**Crystals that contain oxygen: band gaps**

This table holds calculated band gaps for 10 crystals that contain oxygen. The method was LDA, and the program SIESTA. The structures used were those relaxed previously with r2SCAN, a separate method. The column for mean atomic mass is obtained from the formula of each crystal and not from the calculations.

```
crystal       structure  mean atomic mass (u)  band gap (eV)
SrTiAl2O6        P4/mmm                  28.5          0.355
Nb2O5            I4/mmm                  38.0          0.831
ZnGa2In2CuO8         Pm                  44.7          0.000
AlWO4              Cmmm                  45.8          0.000
WMoO6              P4cc                  47.0          0.684
Sr2HfCrO6         Fm-3m                  50.2          0.000
ScTaCd2O6        P4/mmm                  54.7          0.000
In2O3             P-3m1                  55.5          0.657
HfO2               Pnma                  70.2          3.287
Bi4PIO4            C2/m                 105.8          0.314
```

A plot of the band gap against the mean atomic mass for these crystals would show no clear trend.